The following effective electron mass, density, volume per atom and minimum direct gap values were obtained from VASP 6.6.1 calculations with PBE. The set comprised 9 crystals of space group P-6m2.

\begin{tabular}{lrrrr}
\hline
crystal & electron mass (mₑ) & density (g/cm³) & volume per atom (Å³) & minimum direct gap (eV) \\
\hline
BaLa3P3S & 1.00 & 4.20 & 33.575 & 1.17 \\
MgHfIn2O6 & 0.71 & 6.69 & 13.118 & 0.36 \\
Y2BeP2S & 0.60 & 3.09 & 25.146 & 1.41 \\
La2YAlO6 & 0.45 & 5.29 & 15.380 & 3.68 \\
Cs3HBr2 & 0.44 & 3.42 & 45.325 & 3.04 \\
K3ICl2 & 0.44 & 2.36 & 36.948 & 3.39 \\
Sc3InN4 & 0.24 & 4.54 & 13.986 & 1.18 \\
MgIn2SiO6 & 0.18 & 5.31 & 11.811 & 0.54 \\
Ag3I2Br & 0.15 & 6.41 & 28.369 & 0.84 \\
\hline
\end{tabular}

- In most cases, the crystals with the larger volume per atom showed the lower density.
- The trend did not hold for Ag3I2Br compared with Sc3InN4. Although Ag3I2Br had the larger volume per atom (28.369 Å³ versus 13.986 Å³), its density (6.41 g/cm³) was higher than that of Sc3InN4 (4.54 g/cm³).
- Although Ag3I2Br had more volume per atom than Sc3InN4, it was denser. The mean atomic mass explained this: 110 u for Ag3I2Br and 38 u for Sc3InN4. As density is mean atomic mass over volume per atom, the mass difference was the reason.